Each row gives one of 6 elemental crystals, with the maximum zone-centre phonon frequency without LO shift and Young's modulus calculated with r2SCAN+rVV10 in VASP.

| crystal | max. phonon at Γ, no LO shift (cm⁻¹) | Young's modulus (GPa) |
|---|---|---|
| C (diamond) | 1326 | 1175.65 |
| C (R-3m) | 1590 | 295.32 |
| Si (diamond) | 520 | 167.79 |
| Ge (diamond) | 302 | 132.47 |
| As (R-3m) | 261 | 73.46 |
| Sn (diamond) | 194 | 63.33 |

A higher Young's modulus mostly goes with a higher maximum zone-centre phonon frequency without LO shift. C (diamond) has a higher Young's modulus than C (R-3m) (1175.65 GPa against 295.32 GPa). Its maximum zone-centre phonon frequency without LO shift, at 1326 cm⁻¹, is nevertheless lower than the 1590 cm⁻¹ of C (R-3m). Of the crystals listed, C (diamond) has the highest Young's modulus, at 1175.65 GPa, and Sn the lowest, at 63.33 GPa.